In FLEUR MaX-R8.1, with LDA, the Fermi velocity and density of states near the Fermi level were calculated for 16 crystals of space group I4/mmm, and the table reports the results. Relaxation of the crystal structures had been done beforehand with PBEsol. Unlike the other columns, the mean atomic mass comes from the formula rather than from the calculations.

```json
[
  {"crystal": "TaNiSi2", "mean Fermi velocity (×10⁵ m/s)": 3.0, "DOS within 0.2 eV of the Fermi level (states/eV per atom)": 0.74, "mean atomic mass (u)": 74.0},
  {"crystal": "Ti2AlCu", "mean Fermi velocity (×10⁵ m/s)": 3.2, "DOS within 0.2 eV of the Fermi level (states/eV per atom)": 1.17, "mean atomic mass (u)": 46.6},
  {"crystal": "Zr2Ag", "mean Fermi velocity (×10⁵ m/s)": 4.1, "DOS within 0.2 eV of the Fermi level (states/eV per atom)": 0.64, "mean atomic mass (u)": 96.8},
  {"crystal": "CoPt2", "mean Fermi velocity (×10⁵ m/s)": 4.2, "DOS within 0.2 eV of the Fermi level (states/eV per atom)": 1.00, "mean atomic mass (u)": 149.7},
  {"crystal": "TiSi2", "mean Fermi velocity (×10⁵ m/s)": 4.2, "DOS within 0.2 eV of the Fermi level (states/eV per atom)": 0.78, "mean atomic mass (u)": 34.7},
  {"crystal": "Hf2Pd", "mean Fermi velocity (×10⁵ m/s)": 4.8, "DOS within 0.2 eV of the Fermi level (states/eV per atom)": 0.60, "mean atomic mass (u)": 154.5},
  {"crystal": "ScCu2", "mean Fermi velocity (×10⁵ m/s)": 5.0, "DOS within 0.2 eV of the Fermi level (states/eV per atom)": 0.39, "mean atomic mass (u)": 57.3},
  {"crystal": "TiMo2", "mean Fermi velocity (×10⁵ m/s)": 5.1, "DOS within 0.2 eV of the Fermi level (states/eV per atom)": 0.75, "mean atomic mass (u)": 79.9},
  {"crystal": "ScAg2", "mean Fermi velocity (×10⁵ m/s)": 5.1, "DOS within 0.2 eV of the Fermi level (states/eV per atom)": 0.40, "mean atomic mass (u)": 86.9},
  {"crystal": "WAs2", "mean Fermi velocity (×10⁵ m/s)": 5.5, "DOS within 0.2 eV of the Fermi level (states/eV per atom)": 0.65, "mean atomic mass (u)": 111.2},
  {"crystal": "ScAu2", "mean Fermi velocity (×10⁵ m/s)": 5.7, "DOS within 0.2 eV of the Fermi level (states/eV per atom)": 0.36, "mean atomic mass (u)": 146.3},
  {"crystal": "WMo2", "mean Fermi velocity (×10⁵ m/s)": 6.9, "DOS within 0.2 eV of the Fermi level (states/eV per atom)": 0.58, "mean atomic mass (u)": 125.2},
  {"crystal": "BePd2", "mean Fermi velocity (×10⁵ m/s)": 8.1, "DOS within 0.2 eV of the Fermi level (states/eV per atom)": 0.33, "mean atomic mass (u)": 74.0},
  {"crystal": "LuC2", "mean Fermi velocity (×10⁵ m/s)": 10.2, "DOS within 0.2 eV of the Fermi level (states/eV per atom)": 0.23, "mean atomic mass (u)": 66.3},
  {"crystal": "Pt2Si", "mean Fermi velocity (×10⁵ m/s)": 10.6, "DOS within 0.2 eV of the Fermi level (states/eV per atom)": 0.25, "mean atomic mass (u)": 139.4},
  {"crystal": "Al3Ag", "mean Fermi velocity (×10⁵ m/s)": 13.4, "DOS within 0.2 eV of the Fermi level (states/eV per atom)": 0.33, "mean atomic mass (u)": 47.2}
]
```

Among these crystals, Al3Ag has the highest Fermi velocity, at 13.4 ×10⁵ m/s, while TaNiSi2 has the lowest, at 3.0 ×10⁵ m/s. Where the Fermi velocity is higher, the density of states near the Fermi level is usually lower. An exception is CoPt2 against TaNiSi2: CoPt2 has the higher Fermi velocity of the two (4.2 ×10⁵ m/s against 3.0 ×10⁵ m/s), yet its density of states near the Fermi level of 1.00 states/eV per atom is higher than that of TaNiSi2 (0.74 states/eV per atom). Along the series ScCu2 5.0 ×10⁵ m/s, ScAg2 5.1 ×10⁵ m/s, ScAu2 5.7 ×10⁵ m/s, where one element moves down its group, the Fermi velocity rises at each step.